The table below lists the effective electron mass and minimum direct gap of 14 crystals of three elements, calculated with r2SCAN in the unnamed plane-wave code. Before these calculations, all structures had been relaxed with PBE. Mean atomic masses were obtained from the formulas, not from the calculations.

| crystal | structure | electron mass (mₑ) | minimum direct gap (eV) | mean atomic mass (u) |
|---|---|---|---|---|
| Mg4CdO5 | R-3m | 0.5 | 2.9 | 29.0 |
| AlPO4 | P3_121 | 0.5 | 6.3 | 20.3 |
| CuAg3Br4 | R-3m | 0.2 | 0.5 | 88.3 |
| PbTiO3 | I4/m | 1.1 | 2.8 | 60.6 |
| LuAl3O6 | R3 | 0.4 | 5.7 | 35.2 |
| Mg4ZnO5 | R-3m | 0.4 | 4.0 | 24.3 |
| SrSnO3 | I4/mcm | 0.3 | 2.2 | 50.9 |
| KInF4 | I-4m2 | 0.8 | 4.7 | 38.3 |
| RbK5S6 | Amm2 | 0.5 | 2.0 | 39.4 |
| CuAg3Cl4 | R-3m | 0.3 | 0.4 | 66.1 |
| AlInO3 | R3m | 0.3 | 2.9 | 38.0 |
| HfSiC2 | P3m1 | 0.8 | 1.5 | 57.6 |
| Mg4HgO5 | R-3m | 0.5 | 1.6 | 37.8 |
| CuAg3I4 | R-3m | 0.3 | 0.7 | 111.8 |

On the whole, the minimum direct gap runs against the mean atomic mass, with a higher mean atomic mass usually accompanied by a smaller minimum direct gap. One case against the tendency: PbTiO3, with a higher mean atomic mass than Mg4HgO5 (60.6 u against 37.8 u), has a minimum direct gap of 2.8 eV, which is larger than the 1.6 eV of Mg4HgO5. Although the mean atomic mass of KInF4 (38.3 u) is close to that of Mg4HgO5 (37.8 u), their minimum direct gap differs clearly, at 4.7 eV and 1.6 eV.